For 11 crystals of four elements, the minimum direct gap and volume per atom were calculated with PBEsol in VASP 6.6.1 and collected in the table below. Mean atomic masses were taken from the composition given by each formula and were not part of the calculated results.

| crystal | structure | mean atomic mass (u) | minimum direct gap (eV) | volume per atom (Å³) |
|---|---|---|---|---|
| KLiNb2O6 | R3 | 32.78 | 2.70 | 12.4 |
| LaLu2YO6 | R32 | 67.38 | 4.00 | 13.9 |
| SrLa3As3S | P-6m2 | 95.15 | 0.95 | 33.0 |
| Ca3ZrSn2O9 | Cmmm | 39.52 | 2.87 | 13.3 |
| Sn4TeSeS2 | Pm | 93.19 | 0.68 | 26.5 |
| Sc3Al2InN6 | C2 | 32.31 | 1.70 | 10.5 |
| Mg2Cd2TeS3 | R3m | 62.15 | 0.27 | 25.8 |
| LuAlSi2O7 | C2/c | 33.65 | 4.30 | 11.3 |
| KLiCu2Te2 | P-3m1 | 71.39 | 0.84 | 22.5 |
| ZnAl2Te2Se2 | C2 | 76.07 | 1.40 | 26.9 |
| Ba4BiPO | I4mm | 115.04 | 0.47 | 33.7 |

A higher mean atomic mass mostly went together with a larger volume per atom. An exception was LaLu2YO6: its mean atomic mass of 67.38 u was higher than the 62.15 u of Mg2Cd2TeS3, yet its volume per atom, 13.9 Å³, was smaller than that of Mg2Cd2TeS3, 25.8 Å³. Ba4BiPO showed the largest volume per atom in the table (33.7 Å³), while the smallest volume per atom, 10.5 Å³, was found for Sc3Al2InN6. For the 3 crystals that contain sulfur, the mean volume per atom came to 28.4 Å³. The remaining crystals averaged 18.1 Å³.